I run r2SCAN calculations in VASP for 8 crystals of space group I-4, and the table shows the resulting mean nearest-neighbour distance, Young's modulus and Poisson's ratio.

| crystal | mean nearest-neighbour distance (Å) | Young's modulus (GPa) | Poisson's ratio |
|---|---|---|---|
| AlAsO4 | 1.69 | 43.3 | 0.18 |
| GaPO4 | 1.58 | 48.8 | 0.20 |
| Ga4SiGeSe2 | 2.43 | 91.6 | 0.25 |
| GaInHgTe4 | 2.70 | 39.9 | 0.27 |
| MgHgGe2As4 | 2.49 | 78.1 | 0.29 |
| Al2CuAgTe4 | 2.63 | 57.8 | 0.31 |
| AlGaAg2Te4 | 2.67 | 47.6 | 0.33 |
| CaMgInAgSe4 | 2.62 | 27.2 | 0.40 |

As a rule, though not a strict one, a crystal with a larger mean nearest-neighbour distance also has a higher Poisson's ratio. Compare GaInHgTe4 with CaMgInAgSe4. The mean nearest-neighbour distance is 2.70 Å for GaInHgTe4 and 2.62 Å for CaMgInAgSe4. The Poisson's ratio is 0.27 and 0.40. So GaInHgTe4 has the larger mean nearest-neighbour distance and yet the lower Poisson's ratio. Al2CuAgTe4 and CaMgInAgSe4 have nearly the same mean nearest-neighbour distance, 2.63 Å and 2.62 Å, but their Poisson's ratio differs clearly: 0.31 against 0.40.